# Crystals of space group Cmc2_1: mean nearest-neighbour distance, band gap and effective electron mass

Listed below are the mean nearest-neighbour distance, band gap and effective electron mass of 11 crystals of space group Cmc2_1. The numbers come from calculations with PBE as the method and GPAW as the code. The column of mean atomic mass comes from the formula, not from the calculations.

| crystal | mean nearest-neighbour distance (Å) | mean atomic mass (u) | band gap (eV) | electron mass (mₑ) |
|---|---|---|---|---|
| AlB2N3 | 1.62 | 15 | 4.14 | 0.88 |
| Li2S3 | 2.27 | 22 | 1.44 | 0.61 |
| CaMgF4 | 2.05 | 23 | 6.65 | 0.60 |
| Si2P2O | 1.90 | 27 | 1.48 | 0.46 |
| Na2GeS3 | 2.42 | 36 | 2.24 | 0.47 |
| K3SbS4 | 2.69 | 46 | 2.15 | 0.57 |
| K3BiS4 | 2.76 | 57 | 1.22 | 1.01 |
| Ag2GeS3 | 2.34 | 64 | 0.37 | 0.11 |
| Hf2N2O | 2.00 | 80 | 3.28 | 0.86 |
| Cs2Se3 | 2.89 | 101 | 0.76 | 0.55 |
| Cs2TeSe2 | 3.03 | 110 | 0.81 | 0.53 |

In most pairs of crystals, the one with the larger mean nearest-neighbour distance also has the higher mean atomic mass. The mean nearest-neighbour distance of Na2GeS3 is larger than that of Hf2N2O, 2.42 Å compared with 2.00 Å, and still its mean atomic mass is lower: 36 u for Na2GeS3, 80 u for Hf2N2O.